## Computed ionisation energy, band gap and electron affinity of single layers

We compute the ionisation energy, band gap and electron affinity of 16 single layers with HSE06@PBE, using GPAW, and collect the results in the table. We take the crystal structures as relaxed with r2SCAN and do not relax them again.

```
crystal       ionisation energy (eV)  band gap (eV)  electron affinity (eV)
CsF                              6.8           6.14                     0.7
TlF                              6.6           4.53                     2.1
Pb8SeS7                          4.8           2.21                     2.6
Sb                               5.1           1.74                     3.4
WTe2                             4.8           1.41                     3.4
GeAs                             5.6           2.13                     3.4
WMo2Se6                          5.4           1.92                     3.5
Ga3TeSe2                         5.8           2.34                     3.5
GeP                              6.1           2.36                     3.7
PdSe2                            6.0           2.13                     3.9
BiCl3                            8.4           4.29                     4.1
PdS2                             6.3           2.06                     4.2
Bi2Sb2TeSe5                      5.9           1.07                     4.8
ZnGeBr6                          7.8           2.63                     5.1
Hg3SiPb2Cl18                     8.5           2.51                     6.0
ZnPbCl6                          9.0           3.02                     6.0
```

For the 3 crystals that contain chlorine, the mean ionisation energy is 8.6 eV, while the remaining crystals average 5.9 eV. A larger band gap tends to go with a higher ionisation energy in this set.

Pb8SeS7 and Bi2Sb2TeSe5 run against this tendency: Pb8SeS7 has the larger band gap of the two (2.21 eV against 1.07 eV), yet its ionisation energy, 4.8 eV, is lower than that of Bi2Sb2TeSe5, 5.9 eV. TlF and Hg3SiPb2Cl18 likewise break the pattern. TlF shows the larger band gap, 4.53 eV compared with 2.51 eV, but its ionisation energy is lower, at 6.6 eV compared with 8.5 eV for Hg3SiPb2Cl18.